Point defects in crystals that contain gallium, with calculated change in volume per atom and distance to the site's neighbours

For 12 point defects in crystals that contain gallium, the change in volume per atom and distance to the site's neighbours were calculated with GFN1-xTB, using tblite. The results are given in the following table.

```json
[
  {"crystal": "GaAlP2", "crystal structure": "R3m", "defect": "25% Si", "change in volume (%)": 0.6, "mean distance to neighbours (Å)": 2.32},
  {"crystal": "AlGa2As3", "crystal structure": "Imm2", "defect": "Si-doped, cell of 30 atoms", "change in volume (%)": 0.1, "mean distance to neighbours (Å)": 2.36},
  {"crystal": "Ga2In2AsP3", "crystal structure": "R3m", "defect": "16.7% Ge", "change in volume (%)": 0.9, "mean distance to neighbours (Å)": 2.53},
  {"crystal": "Ga5InBAs7", "crystal structure": "R3m", "defect": "20% Be", "change in volume (%)": -5.4, "mean distance to neighbours (Å)": 2.30},
  {"crystal": "Al4GaP5", "crystal structure": "R3m", "defect": "Cd-doped, cell of 30 atoms", "change in volume (%)": 2.2, "mean distance to neighbours (Å)": 2.69},
  {"crystal": "Ga3As2P", "crystal structure": "P3m1", "defect": "25% Bi, +0.5% biaxial strain in the (0001) plane", "change in volume (%)": 5.6, "mean distance to neighbours (Å)": 2.72},
  {"crystal": "Al3Ga4SbAs6", "crystal structure": "I-4m2", "defect": "16.7% C", "change in volume (%)": -7.5, "mean distance to neighbours (Å)": 2.15},
  {"crystal": "Ga3AlAs4", "crystal structure": "P3m1", "defect": "Bi-doped, cell of 32 atoms", "change in volume (%)": 3.7, "mean distance to neighbours (Å)": 2.64},
  {"crystal": "GaP", "crystal structure": "I-4m2", "defect": "6.25% Sn, +2.4% biaxial strain in the (001) plane", "change in volume (%)": 0.9, "mean distance to neighbours (Å)": 2.62},
  {"crystal": "Al3GaAs3P", "crystal structure": "R3m", "defect": "In-doped, cell of 32 atoms", "change in volume (%)": 0.6, "mean distance to neighbours (Å)": 2.61},
  {"crystal": "GaIn4AsP4", "crystal structure": "R3m", "defect": "Se-doped, cell of 30 atoms", "change in volume (%)": 1.4, "mean distance to neighbours (Å)": 2.67},
  {"crystal": "Al5GaP6", "crystal structure": "C222", "defect": "20% Si", "change in volume (%)": 1.5, "mean distance to neighbours (Å)": 2.30}
]
```

Of all entries, Ga3As2P with 25% Bi has the largest distance to the site's neighbours (2.72 Å) and Al3Ga4SbAs6 with 16.7% C the smallest (2.15 Å). As a tendency, the crystals whose distance to the site's neighbours is larger also show a larger change in volume per atom.

In-doped Al3GaAs3P and Al5GaP6 with 20% Si do not follow the tendency. The distance to the site's neighbours is 2.61 Å for In-doped Al3GaAs3P and 2.30 Å for Al5GaP6 with 20% Si, so larger for In-doped Al3GaAs3P, while the change in volume per atom of In-doped Al3GaAs3P (0.6 %) is smaller than that of Al5GaP6 with 20% Si (1.5 %). A mean distance to the site's neighbours of 2.56 Å is found for the 8 crystals that contain phosphorus, and one of 2.36 Å for the others.